### Crystals of space group P6_3/mmc and their mean nearest-neighbour distance and band gap

This table covers 17 crystals of space group P6_3/mmc. It gives their mean nearest-neighbour distance and band gap, calculated with PBE+D3. The program was CP2K. The mean atomic mass is taken directly from the formula. PBE+D3 usually gives band gaps below the measured ones.

```
crystal,mean nearest-neighbour distance (Å),mean atomic mass (u),band gap (eV)
GaInTe3,2.84,113,0.000
MgSn3,3.28,95,0.000
SrO,2.47,52,2.636
SrIn3,3.23,108,0.000
GaInO3,2.01,47,1.301
LiCuS,2.41,34,0.930
LaAs,2.99,107,0.000
AlAgO2,1.97,42,1.460
GaAgO2,2.04,52,0.581
AgBiO2,2.17,87,0.670
InTe,2.84,121,0.165
GaInSe3,2.61,84,0.000
Au2Bi,2.90,201,0.000
ZnSn3,3.23,105,0.000
LaAgO2,2.16,70,2.750
GaTe,2.57,99,0.145
K3Sb,3.54,60,0.442
```

There is a negative tendency. Where the band gap is larger, the mean nearest-neighbour distance is mostly smaller. An exception: K3Sb has a larger band gap than GaInTe3 (0.442 eV against 0.000 eV). Its mean nearest-neighbour distance is larger all the same (3.54 Å against 2.84 Å). The mean band gap is 1.566 eV for the 6 crystals that contain oxygen, and 0.153 eV for the rest.